### Summary of calculated density and formation energy in crystals that contain gallium

For 13 crystals that contain gallium, the table gives the density and formation energy. These are calculated values, obtained with PBEsol in the unnamed plane-wave code.

| crystal | structure | density (g/cm³) | formation energy (eV/atom) |
|---|---|---|---|
| MgGaAu | P-62m | 9.383 | -0.2505 |
| Cr2GaC | P6_3/mmc | 7.177 | -0.2107 |
| GaSn2 | P2 | 7.037 | 0.0121 |
| GaIn2Cu3O6 | C2/m | 6.402 | -1.2156 |
| Ga4PN3 | Pm-3m | 6.395 | 0.2372 |
| AlGaCu2O4 | R-3m | 5.745 | -1.7371 |
| YSc8Ga2BiN12 | C2/m | 5.733 | -1.3647 |
| GaIn4Sb3As2 | R3m | 5.630 | -0.1102 |
| Ga6Sb4AsP | Cm | 5.397 | -0.1770 |
| Al4GaIn5Sb8As2 | C2 | 5.139 | -0.1101 |
| BaGa2O4 | P6_322 | 5.136 | -2.2486 |
| AlGa2SbAs2 | Imm2 | 4.912 | -0.2391 |
| Ga6AsP5 | P3m1 | 4.373 | -0.3880 |

Of all the crystals listed, MgGaAu has the highest density (9.383 g/cm³) and Ga6AsP5 the lowest (4.373 g/cm³). Knowing the formation energy of a crystal here tells you little about its density. Crystals that contain arsenic, 5 in this table, average 5.090 g/cm³ in density, while the others average 6.626 g/cm³.